### Point defects in crystals that contain nickel: maximum shift of a host atom and density of states near the Fermi level

The maximum shift of a host atom and density of states near the Fermi level given here for 20 point defects in crystals that contain nickel come from PBEsol calculations in the unnamed code.

| crystal | crystal structure | defect | max. shift of a host atom (Å) | DOS within 0.4 eV of the Fermi level (states/eV per atom) |
|---|---|---|---|---|
| LiAlNi4Se8 | F-43m | Ni vacancy, cell of 27 atoms | 0.65 | 0.605 |
| SrNi2Ge | P6_3/mmc | Sr interstitial, cell of 33 atoms | 0.45 | 0.647 |
| NiSbSe | P2_13 | Ni-on-Se antisite, cell of 24 atoms | 0.43 | 0.534 |
| SrZrNi4P4 | C2/m | P vacancy (site 1 of 2), cell of 29 atoms | 0.37 | 0.448 |
| Ni7PdSi4Ge4 | Pm | Ni vacancy (site 1 of 5), cell of 31 atoms | 0.26 | 0.306 |
| NiTe | NiAs type | Te-on-Ni antisite, +0.5% biaxial strain in the (0001) plane, cell of 32 atoms | 0.25 | 0.605 |
| ScNi2 | cubic Laves | Ni-on-Sc antisite, cell of 24 atoms | 0.25 | 0.835 |
| Zn2Ni2SbAs | P4mm | Zn vacancy, cell of 23 atoms | 0.22 | 0.432 |
| Mg3HfNi8 | R3m | Ni-on-Mg antisite (next to 3 Hf, 1 Mg and 12 Ni), cell of 36 atoms | 0.18 | 0.955 |
| Ni4SiGe3 | Pm | Ni vacancy (site 4 of 4), cell of 31 atoms | 0.18 | 0.315 |
| NiRuSi | Pm | Si vacancy (site 2 of 4), cell of 23 atoms | 0.15 | 0.820 |
| Al3NiPt | Cm | Pt vacancy, −0.5% biaxial strain in the (11-20) plane, cell of 29 atoms | 0.13 | 0.275 |
| CoNiSi4 | R-3m | Si-on-Ni antisite, cell of 24 atoms | 0.10 | 0.265 |
| NiSb2 | Pnnm | Ni vacancy, cell of 23 atoms | 0.09 | 0.453 |
| HfNi2Si2 | I4/mmm | Hf vacancy, cell of 24 atoms | 0.08 | 0.588 |
| LiNi2P2 | I4/mmm | Ni vacancy, cell of 24 atoms | 0.08 | 0.510 |
| FeNiPt2 | P4/mmm | Pt-on-Fe antisite, cell of 32 atoms | 0.06 | 0.954 |
| NiPtMo | Imm2 | Mo-on-Ni antisite, cell of 27 atoms | 0.05 | 0.721 |
| Co3NiSi8 | Cmmm | Ni-on-Si antisite (next to 2 Co and 2 Ni), cell of 24 atoms | 0.04 | 0.416 |
| Fe7Ni | Cmmm | Fe-on-Ni antisite, cell of 32 atoms | 0.02 | 1.018 |

Across these crystals, maximum shift of a host atom and density of states near the Fermi level vary without a clear connection. The highest density of states near the Fermi level belongs to the Fe-on-Ni antisite in Fe7Ni (1.018 states/eV per atom), the lowest density of states near the Fermi level to the Si-on-Ni antisite in CoNiSi4 (0.265 states/eV per atom).